The table below lists the density and minimum direct gap of 11 crystals of space group R3c, as calculated with PBEsol in Quantum ESPRESSO.

```json
[
  {"crystal": "AlGaO3", "density (g/cm³)": 5.297, "minimum direct gap (eV)": 3.99},
  {"crystal": "ScBiO3", "density (g/cm³)": 7.463, "minimum direct gap (eV)": 3.13},
  {"crystal": "TiZnO3", "density (g/cm³)": 5.247, "minimum direct gap (eV)": 2.92},
  {"crystal": "AlBiO3", "density (g/cm³)": 8.606, "minimum direct gap (eV)": 2.90},
  {"crystal": "Ag3AsO3", "density (g/cm³)": 7.667, "minimum direct gap (eV)": 2.15},
  {"crystal": "AlBiS3", "density (g/cm³)": 5.269, "minimum direct gap (eV)": 1.74},
  {"crystal": "SiPbS3", "density (g/cm³)": 4.121, "minimum direct gap (eV)": 1.38},
  {"crystal": "ZnSnO3", "density (g/cm³)": 6.828, "minimum direct gap (eV)": 1.25},
  {"crystal": "AlBiSe3", "density (g/cm³)": 6.400, "minimum direct gap (eV)": 1.17},
  {"crystal": "TiMnO3", "density (g/cm³)": 4.776, "minimum direct gap (eV)": 0.87},
  {"crystal": "NbCuO3", "density (g/cm³)": 6.210, "minimum direct gap (eV)": 0.59}
]
```

Within this set, the highest density belongs to AlBiO3 (8.606 g/cm³), while the lowest density is found for SiPbS3 (4.121 g/cm³). The table offers no clear connection between the minimum direct gap of a crystal and its density. TiZnO3 and AlBiO3 have nearly the same minimum direct gap, 2.92 eV and 2.90 eV, yet clearly different values of density, 5.247 g/cm³ and 8.606 g/cm³.